A table of surface energy and density of states near the Fermi level for films with (001) faces

Here we look at 6 films with (001) faces. For each one, the table gives the surface energy and density of states near the Fermi level as calculated with RPBE using SIESTA.

\begin{tabular}{lrrrr}
\hline
crystal & crystal structure & film & surface energy (J/m²) & DOS within 0.2 eV of the Fermi level (states/eV per atom) \\
\hline
Ti2N(001) & rutile & 6.1 Å & 2.55 & 0.983 \\
TiNiSi2(001) & Pmmn & 14.5 Å & 1.13 & 0.619 \\
VO2(001) & P4\_2/mnm & 5.7 Å & 0.77 & 0.525 \\
NiSi(001) & Pmmn & 9.4 Å & 1.82 & 0.509 \\
ZrN(001) & rock salt & 4.6 Å & 1.35 & 0.355 \\
Ti7C2N5(001) & C2/m & 13.2 Å & 2.02 & 0.355 \\
\hline
\end{tabular}

In this set of crystals, the density of states near the Fermi level does not tell us much about the surface energy. The two show no clear connection.